Crystals of space group P3m1: basal-plane Drude plasma energy, minimum optical phonon frequency and maximum zone-centre phonon frequency without LO shift

For 15 crystals of space group P3m1 I computed the basal-plane Drude plasma energy, minimum optical phonon frequency and maximum zone-centre phonon frequency without LO shift using r2SCAN as implemented in the unnamed code. The values are collected below.

| crystal | basal-plane Drude plasma energy (eV) | min. optical phonon at Γ (cm⁻¹) | max. phonon at Γ, no LO shift (cm⁻¹) |
|---|---|---|---|
| WMoSiB | 4.524 | 171.98 | 673 |
| Al3NiCu | 5.921 | 170.28 | 391 |
| WMoSiGe | 3.163 | 164.51 | 424 |
| TaWC | 5.608 | 137.76 | 661 |
| ZrNbN | 2.844 | 136.09 | 506 |
| NbMoSi | 6.190 | 124.48 | 428 |
| NiRhRu2 | 6.801 | 116.01 | 274 |
| TiNbGe | 4.474 | 106.84 | 275 |
| TaWSi | 5.311 | 96.15 | 426 |
| TiAl2Rh | 4.022 | 92.02 | 351 |
| TaWGe | 4.231 | 87.29 | 256 |
| TiCu | 2.963 | 83.17 | 275 |
| Al2CuAu | 6.785 | 70.55 | 347 |
| InCuPd2 | 5.861 | 66.44 | 228 |
| CuPd2Sb | 5.317 | 66.27 | 221 |

In this set the basal-plane Drude plasma energy is lowest for ZrNbN (2.844 eV) and highest for NiRhRu2 (6.801 eV). I see no clear relation between the maximum zone-centre phonon frequency without LO shift and the basal-plane Drude plasma energy in this table.

The series TaWC 5.608 eV, TaWSi 5.311 eV, TaWGe 4.231 eV shows the basal-plane Drude plasma energy falling with each heavier element of the group. I note that TiAl2Rh and Al2CuAu share nearly the same maximum zone-centre phonon frequency without LO shift (351 cm⁻¹, 347 cm⁻¹) but differ clearly in basal-plane Drude plasma energy (4.022 eV, 6.785 eV).